### Table of volume per atom and density for crystals of three elements

With UPET, the volume per atom and density were computed at the PET-MAD-S 1.6 level for 9 crystals of three elements, which are collected in the following table. The mean atomic mass listed in the table follows from the formula of each crystal rather than from the computed results.

```
crystal   structure  volume per atom (Å³)  density (g/cm³)  mean atomic mass (u)
Hf2CN         P-6m2                 12.07           13.171                 95.75
MgGeAs2       I-42d                 24.80            4.131                 61.69
Ta3WC4         Cmmm                 10.89           14.770                 96.84
Hf2CN          Pnnm                 12.05           13.199                 95.75
GaAgSn          R3m                 21.00            7.809                 98.77
Li2AuBi       F-43m                 19.08            9.136                104.96
LiGa2Rh     Heusler                 13.64            7.588                 62.32
NbCu6Mo       P-6m2                 12.94            9.143                 71.27
In4SbAs3       Amm2                 29.98            5.579                100.73
```

The volume per atom and the density largely run in opposite directions: the higher the density, the smaller the volume per atom in most cases. One deviation is found for GaAgSn and LiGa2Rh. The density is 7.809 g/cm³ for GaAgSn and 7.588 g/cm³ for LiGa2Rh, while the volume per atom is 21.00 Å³ and 13.64 Å³, so the volume per atom of GaAgSn is larger despite its higher density. Among the listed crystals, the volume per atom of In4SbAs3 is largest and that of Ta3WC4 is smallest, with 29.98 Å³ and 10.89 Å³ respectively. Averaged over the 3 crystals that contain carbon, the volume per atom is 11.67 Å³. For the other crystals the average is 20.24 Å³.